### Oxygen vacancies in crystals that contain oxygen: computed density of states near the Fermi level, maximum atomic spin moment and defect formation energy

The table lists 6 oxygen vacancies in crystals that contain oxygen. For each, it gives the density of states near the Fermi level, maximum atomic spin moment and defect formation energy. The values were calculated with PBEsol in the unnamed plane-wave code.

```
crystal,crystal structure,defect,DOS within 0.4 eV of the Fermi level (states/eV per atom),max. spin moment of an atom (μB),defect formation energy (eV)
LiMg6MnO8,P4/mmm,"O vacancy (next to 4 Mg and 2 Mn), cell of 31 atoms",0.04,3.224,5.0
CaMn2Si4O12,C2,"O vacancy (site 3 of 6), cell of 37 atoms",0.10,3.217,4.9
Li3FeCo2O6,C2/m,"O vacancy (next to 1 Co, 2 Fe and 3 Li), cell of 35 atoms",0.28,3.605,3.2
MgFe4GeO8,F-43m,"O vacancy (next to 1 Ge), cell of 27 atoms",0.51,3.617,3.3
NbV3O8,Cmmm,"O vacancy (site 3 of 3), cell of 23 atoms",0.53,1.212,4.4
VO2,P4_2/mnm,"O vacancy, cell of 23 atoms",0.57,1.008,0.2
```

The defect formation energy was highest for the O vacancy in LiMg6MnO8 (5.0 eV) and lowest for the O vacancy in VO2 (0.2 eV). We saw a tendency in the table. Where the defect formation energy was higher, the density of states near the Fermi level was mostly lower. Compare the O vacancy in NbV3O8 with the O vacancy in Li3FeCo2O6. The defect formation energy of the O vacancy in NbV3O8 was 4.4 eV, that of the O vacancy in Li3FeCo2O6 was 3.2 eV. The density of states near the Fermi level came to 0.53 states/eV per atom and 0.28 states/eV per atom. So the density of states near the Fermi level of the O vacancy in NbV3O8 was higher, against the tendency. The defects carried no charge. Their energies assumed atoms were exchanged with the pure elements.